The following table covers 16 crystals of space group P1 that contain nitrogen and gives their lattice parameter a and Debye temperature as calculated with MACE-MPA-0 in MACE 0.3.16.

| crystal | a (Å) | elastic Debye temperature (K) |
|---|---|---|
| Ta3NbV2N3 | 4.8235 | 423.22 |
| Ta5NbC2N | 4.9403 | 385.03 |
| Ta5NbCN2 | 4.9426 | 389.46 |
| Ta4Nb2CN2 | 4.9486 | 403.13 |
| MgZn3Si4N8 | 5.0655 | 753.12 |
| Zn4Si3GeN8 | 5.1224 | 682.07 |
| TiGe3N4O2 | 5.2176 | 412.91 |
| Al3GaIn2N6 | 5.2898 | 597.16 |
| Li4GeSn3N4O4 | 5.3490 | 417.06 |
| YScAl2N4 | 5.3885 | 655.94 |
| YSc2AlN4 | 5.6079 | 714.50 |
| Y4Sc2AlInN8 | 5.7388 | 585.21 |
| Y2Sc2InN5 | 5.7629 | 633.85 |
| ZrHf2Ge3N8 | 5.8851 | 372.00 |
| Sc2AlIn3N6 | 6.0083 | 425.32 |
| GaIn5As4N2 | 6.9381 | 249.94 |

The lattice parameter a gives no useful indication of the Debye temperature here. At 6.9381 Å, the lattice parameter a of GaIn5As4N2 is the largest in the set. Ta3NbV2N3 has the smallest, 4.8235 Å.